### A look at density of states near the Fermi level and net spin moment per atom in films that contain iron

None of the values below were measured. The density of states near the Fermi level and net spin moment per atom of these 17 films that contain iron were calculated with PBEsol in SIESTA.

```
crystal          crystal structure                     film  DOS within 0.2 eV of the Fermi level (states/eV per atom)  net moment per atom (μB)
FeCo(110)                CsCl type                    7.9 Å                                                      0.665                     2.229
GaFe3(110)                   Fm-3m                    4.0 Å                                                      1.069                     1.882
MnFeNiPt(11-20)                R3m                    8.0 Å                                                      1.065                     1.811
Fe2NiPt(110)                  Pmmm                    6.4 Å                                                      0.887                     1.713
FeNi(110)                   P4/mmm                    7.0 Å                                                      1.044                     1.691
MnFeTe2(11-20)               P-3m1                    4.1 Å                                                      1.597                     1.672
FeCoNiO3(001)                    –  13 Å, Co at the surface                                                      1.262                     1.480
Fe3NiB2(110)                  Fmm2                    5.4 Å                                                      0.719                     1.141
FeNiPt2(110)                  Pmmm                    8.6 Å                                                      1.067                     1.092
Fe3NiSi2(010)                 Amm2                    5.8 Å                                                      0.685                     1.019
Sr3Fe2O5(010)                 Immm                    3.8 Å                                                      0.320                     0.799
LaFe2BiP(101)                    –   7 Å, Bi at the surface                                                      0.632                     0.723
FeW3(110)                    Fm-3m                    6.5 Å                                                      0.971                     0.408
SrFePdGe2(100)               I-4m2                    8.5 Å                                                      0.639                     0.374
FeCoB2(100)                 Pmn2_1                    7.5 Å                                                      0.612                     0.291
Mn2Fe5Si7(110)                   –  14 Å, Mn at the surface                                                      0.489                     0.210
Ta2FeNiB4(001)                   –   8 Å, Fe at the surface                                                      0.464                     0.149
```

Looking at density of states near the Fermi level alone, MnFeTe2(11-20) leads with 1.597 states/eV per atom, and Sr3Fe2O5(010) trails with 0.320 states/eV per atom. By and large, the higher the density of states near the Fermi level, the larger the net spin moment per atom. Not every pair fits. With a density of states near the Fermi level of 1.067 states/eV per atom, FeNiPt2(110) is ahead of FeCo(110) at 0.665 states/eV per atom, but its net spin moment per atom of 1.092 μB is smaller than the 2.229 μB of FeCo(110).